**Results for crystals of four elements: Young's modulus, bulk modulus and elastic constant C33**

Below are Young's modulus, bulk modulus and elastic constant C33 of 12 crystals of four elements. All values come from SevenNet-0 calculations run in SevenNet 0.13.0.

\begin{tabular}{lrrrr}
\hline
crystal & structure & Young's modulus (GPa) & bulk modulus (GPa) & C33 (GPa) \\
\hline
Al2Ga4SbN5 & P3m1 & 88.41 & 87 & 109.23 \\
MgCd2NiO4 & P3m1 & 57.84 & 93 & 110.03 \\
Ca6SeSO4 & P-3m1 & 108.34 & 72 & 130.68 \\
SnPbSO2 & P4/mmm & 129.22 & 94 & 155.15 \\
BaRu2PbO6 & P4/mmm & 106.81 & 149 & 186.05 \\
SrRu2PbO6 & P4/mmm & 108.76 & 156 & 186.64 \\
MgZnCdO3 & P3m1 & 139.91 & 158 & 259.20 \\
Co6PdPtSi8 & R3 & 167.13 & 197 & 284.07 \\
HfNiIrSi2 & I-4m2 & 103.01 & 203 & 298.88 \\
SrHf2PbO6 & P4/mmm & 223.23 & 167 & 322.76 \\
Ca2ZrTiO6 & P4/mmm & 222.86 & 168 & 330.39 \\
InFe2Co4Ge & R-3m & 121.39 & 208 & 335.01 \\
\hline
\end{tabular}

InFe2Co4Ge has the highest elastic constant C33 (335.01 GPa), Al2Ga4SbN5 the lowest (109.23 GPa). In most cases a higher bulk modulus comes with a higher elastic constant C33. The comparison between Co6PdPtSi8 and SrHf2PbO6 breaks the pattern. The bulk modulus is 197 GPa for Co6PdPtSi8 and 167 GPa for SrHf2PbO6, but the elastic constant C33 of Co6PdPtSi8, 284.07 GPa, is lower than the 322.76 GPa found for SrHf2PbO6.